**Calculated band gap and formation energy across crystals of space group P2_1/m that contain sulfur**

Using PBE+D3(BJ) in VASP 6.6.1, we calculated the band gap and formation energy of 9 crystals of space group P2_1/m that contain sulfur, and the results are listed below.

| crystal | band gap (eV) | formation energy (eV/atom) |
|---|---|---|
| WMoS4 | 0.000 | -0.7905 |
| Cu2BiSbS4 | 0.466 | -0.3444 |
| In2SeS | 0.666 | -0.5333 |
| Mo2TeS3 | 0.400 | -0.7972 |
| W2SeS3 | 0.829 | -0.8452 |
| Al2SeS | 1.488 | -0.7266 |
| Sn2Se3S | 0.525 | -0.4018 |
| Ga2SeS | 0.936 | -0.5721 |
| Pt2Se3S | 0.000 | -0.3952 |

There is no obvious link between formation energy and band gap among these crystals. The 6 crystals that contain selenium have a mean band gap of 0.741 eV. The rest average 0.289 eV.